### Crystals that contain samarium: net spin moment per atom, degree of spin polarisation near the Fermi level and density of states near the Fermi level

Calculated values (PBE, FLEUR) of the net spin moment per atom, degree of spin polarisation near the Fermi level and density of states near the Fermi level for 6 crystals that contain samarium follow. No calculation lies behind the mean atomic mass. The formula fixes it.

```
crystal          net moment per atom (μB)  degree of spin polarisation (%)  DOS within 0.2 eV of the Fermi level (states/eV per atom)  mean atomic mass (u)
SmCuBiO4 (I4mm)                      0.69                             86.6                                                        0.7                    70
SmYCuO4 (I4mm)                       0.69                             87.7                                                        0.8                    52
LaSmCuO4 (I4mm)                      0.69                             87.7                                                        0.8                    60
Sm2TiAlO6 (R-3)                      1.10                            100.0                                                        1.6                    47
SmZnSi (P4/nmm)                      2.00                             96.3                                                        2.6                    81
Sm3InN (Pm-3m)                       3.47                             75.7                                                        4.0                   116
```

Net spin moment per atom and density of states near the Fermi level tend to rise together in this table. Averaged over the 3 crystals that contain copper, the net spin moment per atom is 0.69 μB. For the remaining crystals it is 2.19 μB.